The elastic constant C44, transverse speed of sound and minimum direct gap of crystals that contain barium from calculation

Each row of the table is one of 14 crystals that contain barium. The columns give the elastic constant C44, transverse speed of sound and minimum direct gap. All entries were obtained with PBE in VASP.

| crystal | structure | C44 (GPa) | transverse speed of sound (km/s) | minimum direct gap (eV) |
|---|---|---|---|---|
| Ba3CaBr8 | Pm-3m | 2.9 | 1.270 | 3.89 |
| BaAg2Se2 | I4/mmm | 12.5 | 1.633 | 0.68 |
| Ba3CaCl8 | Pm-3m | 5.6 | 1.723 | 4.75 |
| Ba2S3 | I4_1md | 7.1 | 1.746 | 1.61 |
| BaCu2Se2 | I4/mmm | 13.2 | 1.759 | 0.48 |
| BaPbF4 | R-3m | 23.8 | 1.933 | 4.92 |
| BaLi2Se2 | I4/mmm | 16.6 | 2.207 | 1.73 |
| BaSrF4 | R-3m | 28.9 | 2.422 | 6.58 |
| Ba2LaNbO6 | Fm-3m | 27.2 | 2.718 | 3.11 |
| Ba2SrTi3O9 | P3m1 | 28.8 | 2.761 | 2.62 |
| BaLaGaO4 | I4mm | 51.8 | 2.802 | 3.22 |
| Ba2BiSbO6 | Fm-3m | 46.4 | 2.870 | 2.71 |
| Ba2TiO4 | I4/mmm | 43.3 | 3.070 | 1.96 |
| Ba2Sn3PbO9 | P4/mmm | 83.1 | 3.347 | 1.25 |

Ba2Sn3PbO9 has the highest transverse speed of sound of the table, 3.347 km/s. Ba3CaBr8 has the lowest, 1.270 km/s. The elastic constant C44 and the transverse speed of sound tend to rise together. This holds for most, though not necessarily all, entries. BaLaGaO4 does not fit this pattern when set beside Ba2TiO4. Its elastic constant C44 is higher, 51.8 GPa against 43.3 GPa. Its transverse speed of sound is lower, 2.802 km/s against 3.070 km/s. Split the table into the 6 crystals that contain oxygen and the others. The mean transverse speed of sound is 2.928 km/s in the first group. It is 1.837 km/s in the second.